The table lists the volume per atom and density of 13 crystals that contain palladium, calculated with PET-MAD-S 1.6 in UPET 0.3.1.

| crystal | volume per atom (Å³) | density (g/cm³) |
|---|---|---|
| PdPt4 (C2/m) | 15.32 | 19.2 |
| TaPd3 (I4/mmm) | 15.18 | 13.7 |
| InAuPd2 (Heusler) | 16.74 | 13.0 |
| TiZn2AuPd4 (R-3m) | 15.06 | 11.0 |
| Cu2AuPdSn4 (Pmm2) | 20.19 | 9.3 |
| LaGaPd2Sb (P4/nmm) | 21.24 | 8.5 |
| LaGa2Pd2 (P4/nmm) | 19.59 | 8.3 |
| Co3PdSi3Ge (R3) | 11.76 | 7.8 |
| CoPdSi2 (P2_1) | 12.26 | 7.5 |
| PdSi (I-4m2) | 15.50 | 7.2 |
| Nb2Pd3Se8 (Pbam) | 23.68 | 6.1 |
| Sr2PdO3 (Immm) | 15.08 | 6.0 |
| SrPd (Cmcm) | 27.22 | 5.9 |

Knowing the volume per atom of a crystal in this table says little about its density. Density equals mean atomic mass over volume per atom. In units of u and Å³ this ratio must be multiplied by 1.6605 to give g/cm³.

Nearly equal volume per atom does not mean nearly equal density. For PdPt4 and TiZn2AuPd4 the volume per atom is 15.32 Å³ and 15.06 Å³, the density 19.2 g/cm³ and 11.0 g/cm³. Density ranges from 5.9 g/cm³ for SrPd to 19.2 g/cm³ for PdPt4.